# Table: band gaps of crystals that contain indium

Values of band gaps were calculated for 10 crystals that contain indium using PBEsol+D3(BJ) in GPAW and are tabulated here. All structures had previously been relaxed with LDA. No calculation is needed for the mean atomic mass, which is fixed by the formula. Some of these crystals exist only on paper. Calculations of this kind do not tell whether all of them can be made.

```
crystal	band gap (eV)	mean atomic mass (u)
In2Si2O7 (C2/m)	3.1	36.16
In2Ge2O7 (C2/m)	2.2	44.26
In2CuGeO6 (P-6m2)	0.0	46.18
GaInCu2O4 (P2/m)	0.7	46.95
GaInN2 (P3m1)	0.4	53.14
GaIn2P3 (P3m1)	0.7	65.38
GaIn5P6 (Pm)	0.7	69.14
GaIn5As3P3 (Pm)	0.2	80.13
GaIn5As6 (Pm)	0.0	91.11
In2SbP (P3m1)	0.0	95.59
```

Crystals with a higher mean atomic mass tend to have a smaller band gap, though not without exception. The tendency does not hold for GaIn5P6 and In2CuGeO6. Although GaIn5P6 has a higher mean atomic mass (69.14 u against 46.18 u), its band gap is larger (0.7 eV against 0.0 eV). Crystals that contain oxygen, 4 in total, average 1.5 eV in band gap, compared with 0.3 eV for the remaining ones.